## Crystals of two elements, calculated formation energy and elastic constant C33

In the table below, 11 crystals of two elements are listed together with their formation energy and elastic constant C33, which were calculated with SevenNet-0 using SevenNet 0.13.0.

```
crystal  structure  formation energy (eV/atom)  C33 (GPa)
Ge11Sn        P3m1                      0.0160         75
In2Co       I4/mmm                      0.1191         85
BeTe      wurtzite                     -0.3902         92
In2Co3       P-3m1                      0.1950        120
NiTe     NiAs type                     -0.1991        164
Hf2Cu3      P4/nmm                     -0.1398        179
Nb2Au3      I4/mmm                     -0.1579        217
Ti3Mo2        R-3m                     -0.3194        233
TaPt4         I4/m                     -0.6047        262
GeO2        rutile                     -1.6588        443
TaC          P-62m                     -0.2212        517
```

In this set, the elastic constant C33 is highest for TaC and lowest for Ge11Sn, with values of 517 GPa and 75 GPa. As a rule, the crystals with the higher formation energy are those with the lower elastic constant C33. An exception is found in Nb2Au3 and BeTe: Nb2Au3 has the higher formation energy of the two (-0.1579 eV/atom against -0.3902 eV/atom), yet its elastic constant C33 is higher than that of BeTe (217 GPa against 92 GPa).